Tabulated Fermi velocity, density and degree of spin polarisation near the Fermi level for crystals of two elements

The table below lists the Fermi velocity, density and degree of spin polarisation near the Fermi level of 14 crystals of two elements. All values were calculated with PW91 using SIESTA.

<table>
<tr><th>crystal</th><th>structure</th><th>mean Fermi velocity (×10⁵ m/s)</th><th>density (g/cm³)</th><th>degree of spin polarisation (%)</th></tr>
<tr><td>FePt</td><td>CsCl type</td><td>3.15</td><td>14.4</td><td>78</td></tr>
<tr><td>Ni3Pt</td><td>Cmmm</td><td>2.42</td><td>12.5</td><td>73</td></tr>
<tr><td>FePd3</td><td>Cu3Au type</td><td>3.30</td><td>10.6</td><td>44</td></tr>
<tr><td>NiPd</td><td>R-3m</td><td>2.81</td><td>10.3</td><td>80</td></tr>
<tr><td>CoPd</td><td>R-3m</td><td>3.42</td><td>10.3</td><td>76</td></tr>
<tr><td>FePd</td><td>R-3m</td><td>3.68</td><td>9.7</td><td>70</td></tr>
<tr><td>MnPd</td><td>R-3m</td><td>5.10</td><td>8.7</td><td>57</td></tr>
<tr><td>FeNi3</td><td>Cmmm</td><td>2.86</td><td>8.7</td><td>71</td></tr>
<tr><td>MnNi3</td><td>Cu3Au type</td><td>2.87</td><td>8.5</td><td>2</td></tr>
<tr><td>MnFe2</td><td>Fmmm</td><td>3.02</td><td>8.2</td><td>52</td></tr>
<tr><td>Fe2Ni</td><td>CdI2 type</td><td>3.06</td><td>8.2</td><td>68</td></tr>
<tr><td>VN</td><td>zinc blende</td><td>2.32</td><td>4.9</td><td>64</td></tr>
<tr><td>Sc2V</td><td>P-6m2</td><td>2.69</td><td>3.9</td><td>44</td></tr>
<tr><td>CrSi2</td><td>fluorite</td><td>5.95</td><td>3.8</td><td>2</td></tr>
</table>

Of the crystals listed, 3 contain manganese. Their mean degree of spin polarisation near the Fermi level is 37 %, against 61 % for the others. In general, a higher degree of spin polarisation near the Fermi level is accompanied by a higher density, although the relation is not strict. An exception is provided by FeNi3 and FePd3. The degree of spin polarisation near the Fermi level is higher for FeNi3, at 71 % compared with 44 %, yet the density of FeNi3 is lower, at 8.7 g/cm³ compared with 10.6 g/cm³.

The densities from PW91 are usually slightly too low, because the volumes it gives are usually slightly larger than measured.